The following table contains the calculated density, formation energy, mean nearest-neighbour distance and band gap for 8 crystals that contain scandium. All values were obtained with PBEsol in VASP 6.6.1.

| crystal | structure | density (g/cm³) | formation energy (eV/atom) | mean nearest-neighbour distance (Å) | band gap (eV) |
|---|---|---|---|---|---|
| La2ScRuO6 | P4/mmm | 6.89 | -2.7857 | 2.14 | 0.0 |
| Sc2Al3In3O12 | R3 | 5.48 | -2.6454 | 1.96 | 3.1 |
| Sc2NiSnO6 | P-6m2 | 5.16 | -2.3348 | 1.97 | 0.0 |
| Sc6InBiN8 | C2/m | 6.09 | -1.3686 | 2.22 | 0.0 |
| Sc4GaInN6 | Pmmm | 5.55 | -1.3405 | 2.21 | 0.9 |
| Sc2AlIn2N5 | Imm2 | 6.15 | -0.9377 | 2.18 | 1.4 |
| ScGa3N4 | Pm-3m | 6.45 | -0.5829 | 2.15 | 0.0 |
| ScGe2SbTe2 | P4mm | 6.79 | -0.3563 | 2.90 | 0.0 |

On the whole, the formation energy and the mean nearest-neighbour distance rose together: crystals whose formation energy was higher mostly also had a larger mean nearest-neighbour distance. An exception was ScGa3N4, whose formation energy of -0.5829 eV/atom exceeded the -1.3686 eV/atom of Sc6InBiN8, while its mean nearest-neighbour distance of 2.15 Å was smaller than the 2.22 Å of Sc6InBiN8. The mean nearest-neighbour distance ranged from 1.96 Å for Sc2Al3In3O12 to 2.90 Å for ScGe2SbTe2.